The following table presents calculated values of the net spin moment per atom and density of states near the Fermi level for 11 crystals that contain manganese. The calculations were performed in FLEUR with LDA. Prior to these calculations, the crystal structures were relaxed with PBE. Whereas the other quantities were calculated, the mean atomic mass is fixed by the chemical formula.

```
crystal	structure	mean atomic mass (u)	net moment per atom (μB)	DOS within 0.2 eV of the Fermi level (states/eV per atom)
MnS	rock salt	43	2.13	0.66
MnFe2Co	P2/m	56	1.82	1.57
MnFe3	P4/mmm	56	1.79	1.30
Mn6GaSn	P-6m2	65	0.97	1.59
MnCuS2	R-3m	46	0.97	0.45
Mn2AlGa2	Cmmm	55	0.96	0.68
Mn2CoSnO6	R3	38	0.90	0.46
MnNi6Pd	P4/mmm	64	0.81	1.63
MnB2	P6/mmm	26	0.57	0.35
MnAl4Au	I422	60	0.32	0.47
MnFe2Co	P-6m2	56	0.00	1.58
```

Among these crystals, the density of states near the Fermi level is highest for MnNi6Pd (1.63 states/eV per atom) and lowest for MnB2 (0.35 states/eV per atom). Crystals with a higher mean atomic mass tend to have a higher density of states near the Fermi level as well, although the relation is not strict. The tendency does not hold for MnAl4Au and MnFe2Co (P2/m). The mean atomic mass is 60 u for MnAl4Au and 56 u for MnFe2Co (P2/m), but the density of states near the Fermi level of MnAl4Au, 0.47 states/eV per atom, is lower than the 1.57 states/eV per atom of MnFe2Co (P2/m).